We calculated the Debye temperature and elastic constant C44 of 14 crystals of space group P6/mmm with PET-MAD-S 1.6. The calculations used UPET 0.3.1. The table gives the results.

| crystal | elastic Debye temperature (K) | C44 (GPa) |
|---|---|---|
| Nb4Al3 | 520.42 | 106.55 |
| NaZn3Al | 256.14 | 10.14 |
| CaZn3Cu2 | 320.94 | 47.27 |
| HfB2 | 652.23 | 222.86 |
| MoB2 | 700.49 | 144.28 |
| SrIn2 | 224.97 | 25.35 |
| ThRu3B2 | 441.82 | 95.25 |
| VB2 | 1120.33 | 215.63 |
| LaRu3B2 | 419.37 | 82.49 |
| NbAl2 | 501.91 | 82.57 |
| SrGa2 | 296.18 | 29.07 |
| Li2La | 192.78 | 8.82 |
| WO3 | 557.91 | 61.41 |
| YB2 | 722.00 | 124.78 |

Elastic constant C44 and Debye temperature mostly rise together. A higher elastic constant C44 usually comes with a higher Debye temperature. Compare ThRu3B2 with WO3. The elastic constant C44 of ThRu3B2 is higher, at 95.25 GPa against 61.41 GPa. But its Debye temperature is lower, at 441.82 K against 557.91 K. HfB2 and YB2 also break the trend. HfB2 has the higher elastic constant C44 (222.86 GPa vs. 124.78 GPa), yet its Debye temperature is lower than that of YB2 (652.23 K vs. 722.00 K). The highest Debye temperature in the table belongs to VB2 (1120.33 K). The lowest Debye temperature belongs to Li2La (192.78 K).